This table holds calculated volume per atom, elastic constant C44 and Young's modulus for 9 crystals with the antifluorite structure. The method is r2SCAN, the program GPAW. The formula alone fixes the mean atomic mass, so it is not a result of the calculations.

```
crystal  volume per atom (Å³)  C44 (GPa)  Young's modulus (GPa)  mean atomic mass (u)
Rh2P                     14.1       45.1                    226                    79
Rh2As                    15.6       48.7                    191                    94
Rh2Sb                    18.1       48.3                    147                   109
Al2Co                    14.8       52.0                    144                    38
Mg2Si                    21.2       50.4                    119                    26
Rh2Bi                    19.7       36.6                    100                   138
Ca2Ge                    30.9       21.9                     66                    51
Ga2Au                    19.0       26.7                     53                   112
Sr2Si                    37.1       15.1                     49                    68
```

Crystals with a higher Young's modulus mostly have a smaller volume per atom. Compare Mg2Si with Ga2Au: Young's modulus 119 GPa against 53 GPa, volume per atom 21.2 Å³ against 19.0 Å³. The Young's modulus of Mg2Si is higher, and still its volume per atom is larger. Rh2P has the highest Young's modulus, 226 GPa, and Sr2Si the lowest, 49 GPa. In the series Rh2P 226 GPa, Rh2As 191 GPa, Rh2Sb 147 GPa, Rh2Bi 100 GPa, one element moves down its group and the Young's modulus falls at each step.